We ran PET-MAD-S 1.6 calculations in UPET for 10 crystals that contain silver. The table gives the resulting Debye temperature, Young's modulus and Poisson's ratio for each of them.

```
crystal	elastic Debye temperature (K)	Young's modulus (GPa)	Poisson's ratio
Ag3AsSe4 (Pmn2_1)	159	31	0.365
Li2Ag3Au3 (P-6m2)	178	58	0.385
Ag3Bi2AsSe6 (P-3m1)	190	54	0.350
NaAgCl2 (P4/mmm)	221	35	0.350
BaAgAs (P6_3/mmc)	247	81	0.232
NaSc2AgTe3Se (P4/mmm)	256	74	0.302
Al3Ag (Cu3Au type)	359	96	0.333
LuAgSb4O12 (P-1)	385	129	0.288
Li4Mg8Ga3Ag (Pm-3m)	409	79	0.190
Ti4Al5Ag (P4/mmm)	470	146	0.272
```

In most cases, the crystal with the higher Poisson's ratio has the lower Debye temperature. Al3Ag and BaAgAs go against this tendency. With a Poisson's ratio of 0.333, Al3Ag is above BaAgAs (0.232), while the Debye temperature of Al3Ag, 359 K, is higher than that of BaAgAs, 247 K. The Poisson's ratio is highest for Li2Ag3Au3 (0.385) and lowest for Li4Mg8Ga3Ag (0.190). Bear in mind that some of these crystals exist only on paper, and calculations like these don't show which ones can be made.